Below are 7 films that contain antimony. Their electron affinity and band gap were calculated using PBE as implemented in VASP.

<table>
<tr><th>crystal</th><th>crystal structure</th><th>film</th><th>electron affinity (eV)</th><th>band gap (eV)</th></tr>
<tr><td>BiSbSe3(100)</td><td>Pnma</td><td>17.4 Å</td><td>4.4</td><td>0.93</td></tr>
<tr><td>Ga2InSb3(010)</td><td>Imm2</td><td>13.5 Å</td><td>4.0</td><td>0.47</td></tr>
<tr><td>ZnSb(100)</td><td>Pbca</td><td>9.4 Å</td><td>4.0</td><td>0.81</td></tr>
<tr><td>Ga4In2SbAsP4(100)</td><td>–</td><td>8 Å, Sb at the surface</td><td>3.8</td><td>1.15</td></tr>
<tr><td>SrCaCu2Sb2(11-20)</td><td>P-3m1</td><td>6.8 Å</td><td>3.6</td><td>0.32</td></tr>
<tr><td>NaZnSb(100)</td><td>P4/nmm</td><td>8.9 Å</td><td>3.3</td><td>0.16</td></tr>
<tr><td>Ba2AgSb(110)</td><td>Heusler</td><td>14.8 Å</td><td>2.7</td><td>0.26</td></tr>
</table>

In most cases a crystal with a larger band gap also has a larger electron affinity. Not every pair fits. Ga4In2SbAsP4(100) has a band gap of 1.15 eV and Ga2InSb3(010) one of 0.47 eV, yet the electron affinity of Ga4In2SbAsP4(100) (3.8 eV) is smaller than that of Ga2InSb3(010) (4.0 eV). The electron affinity ranges from 2.7 eV for Ba2AgSb(110) to 4.4 eV for BiSbSe3(100).